The table lists the Young's modulus, lattice parameter c, bulk modulus and Debye temperature of 14 crystals of space group C2 that contain selenium, calculated with PBEsol in VASP.

| crystal | Young's modulus (GPa) | c (Å) | bulk modulus (GPa) | elastic Debye temperature (K) |
|---|---|---|---|---|
| Ga4Ag2As2SeS3 | 69.5 | 5.51 | 67.05 | 269 |
| In2Cu2SeS3 | 68.0 | 5.55 | 72.10 | 267 |
| Ga4Ag2As2Se3S | 64.9 | 5.59 | 63.82 | 248 |
| HfTiSe2S2 | 19.1 | 5.62 | 12.78 | 142 |
| Al2Au2SeS3 | 50.8 | 5.66 | 51.15 | 212 |
| HfSnSe2S2 | 17.6 | 5.71 | 12.24 | 128 |
| ZrSnSe2S2 | 15.1 | 5.73 | 11.74 | 129 |
| Al2Ag2SeS3 | 54.1 | 5.74 | 70.50 | 259 |
| Li2Ga2TeSe3 | 41.5 | 6.04 | 35.88 | 218 |
| In2Ag2TeSe3 | 39.1 | 6.18 | 50.97 | 171 |
| Zn2Cd2Te3Se | 50.3 | 6.19 | 48.53 | 196 |
| In2Ag2Te3Se | 39.2 | 6.33 | 46.49 | 165 |
| TeSe | 50.2 | 7.23 | 32.37 | 197 |
| BiSbTe2Se | 19.3 | 7.47 | 26.39 | 106 |

Debye temperature and Young's modulus mostly rise together here. One exception: ZrSnSe2S2 has a higher Debye temperature than BiSbTe2Se (129 K against 106 K), while its Young's modulus is lower (15.1 GPa against 19.3 GPa). Averaged over the 3 crystals that contain gallium, the Debye temperature is 245 K. The remaining crystals average 179 K.